## Crystals with the half-Heusler structure: Debye temperature and band gap

The Debye temperature and band gap given here for 8 crystals with the half-Heusler structure are computed values. They come from LDA calculations carried out with VASP.

```
crystal  elastic Debye temperature (K)  band gap (eV)
LiZnN                           694.20            1.0
LiZnP                           522.62            1.1
TiNiGe                          502.33            0.7
TiAlCu                          482.11            0.0
ScNiSb                          418.38            0.3
MgCdGe                          248.34            0.0
AlCuRh                          139.07            0.0
PtMoSi                          114.04            0.0
```

Sorting by Debye temperature roughly sorts the crystals by band gap as well. Where the Debye temperature is higher, the band gap is usually larger. The trend does not hold for LiZnN and LiZnP. LiZnN has a higher Debye temperature than LiZnP (694.20 K and 522.62 K). Its band gap of 1.0 eV is still smaller than the 1.1 eV of LiZnP.